### Films with (010) faces: surface energy and density of states near the Fermi level

Here are 14 films with (010) faces with their surface energy and density of states near the Fermi level. These values come from PBEsol calculations run in Quantum ESPRESSO.

```
crystal        crystal structure    film  surface energy (J/m²)  DOS within 0.2 eV of the Fermi level (states/eV per atom)
CrPbO4(010)                 Cmmm   6.7 Å                    0.5                                                      0.425
PdPtTe2(010)              P2_1/m   4.0 Å                    0.7                                                      0.340
Pt2Te3Se(010)                 Cm   8.0 Å                    0.9                                                      0.619
AlNi2As(010)              Pmc2_1   5.6 Å                    1.1                                                      0.581
TiWO4(010)                  Cmmm   3.4 Å                    1.2                                                      0.739
TiVSi2(010)                 Cmmm   4.2 Å                    1.4                                                      0.821
PtSi(010)                   Pnma   5.4 Å                    1.7                                                      0.389
Hf2Al3Cu(010)                 Cm   4.3 Å                    1.8                                                      0.846
PdPtGe2(010)              Pmc2_1   6.1 Å                    1.8                                                      0.485
ZrSi(010)                   Cmcm  19.8 Å                    2.2                                                      0.596
WMo3Si8(010)                Immm   7.8 Å                    2.6                                                      0.593
Zr5HfN6(010)                C2/m   9.6 Å                    2.8                                                      0.326
Nb6AsP5(010)                Imm2  10.1 Å                    3.1                                                      0.531
VW2CN2(010)                 Amm2   5.7 Å                    3.1                                                      0.609
```

There is no clear trend linking surface energy and density of states near the Fermi level among the entries here.